This table holds calculated band gaps for 10 crystals that contain tellurium. The calculations used PBEsol and were run in PySCF 2.15.1. Relaxation of the structures was done earlier with PBE, not with the method used here. Mean atomic mass comes from the chemical formula, not from the calculations.

| crystal | structure | mean atomic mass (u) | band gap (eV) |
|---|---|---|---|
| NbTeS | F-43m | 84 | 0.0 |
| Al2CdTe4 | I-4 | 97 | 1.6 |
| ZnCd2Te3 | P3m1 | 112 | 0.5 |
| Li2BiSbTe4 | Pmma | 107 | 0.0 |
| Pb4Te2SeS | Pmm2 | 149 | 0.3 |
| Li2VTe2 | P-4m2 | 64 | 0.0 |
| PrSbTe | P4/nmm | 130 | 0.0 |
| CdHgTeSe | Pmm2 | 130 | 0.0 |
| TaCu3Te4 | P-43m | 110 | 1.1 |
| Cd3Te2Se | Imm2 | 112 | 0.4 |

In this table the band gap and the mean atomic mass show no clear relation.